Listed below are the elastic constant C44, elastic constant C33, elastic constant C13 and Poisson's ratio of 12 crystals that contain germanium, as calculated with PBE+D3(BJ) in VASP 6.6.1.

```
crystal     structure  C44 (GPa)  C33 (GPa)  C13 (GPa)  Poisson's ratio
CdGeBr6            R3       4.53      19.77          5           0.2828
GeS2            I-42d      32.43      50.26         28           0.2255
CdGeCl6            R3       4.28      19.08          4           0.2940
GeSnSe2S2        P3m1      10.66      30.70         18           0.2681
Ge2CO2          I-4m2      19.23      40.62         32           0.2242
GeSnSe3S         P3m1      10.21      32.09         17           0.2643
GeO2         P4_2/mnm     136.85     508.68        156           0.2554
ZnGeBr6            R3       4.53      21.90          4           0.2737
LaYGeI2           R3m      11.55      34.05         12           0.2480
GeSeS          P6_3mc      10.88      34.13         13           0.2651
GeSn3Se4S4       P3m1      10.50      31.86         15           0.2515
SiGeS4          P-4m2      12.12      27.62         11           0.2546
```

In most cases, the crystal with the higher elastic constant C13 also has the higher elastic constant C33. This does not hold for GeSnSe2S2 and LaYGeI2. The elastic constant C13 of GeSnSe2S2 is higher (18 GPa against 12 GPa), but its elastic constant C33 of 30.70 GPa is lower than the 34.05 GPa of LaYGeI2.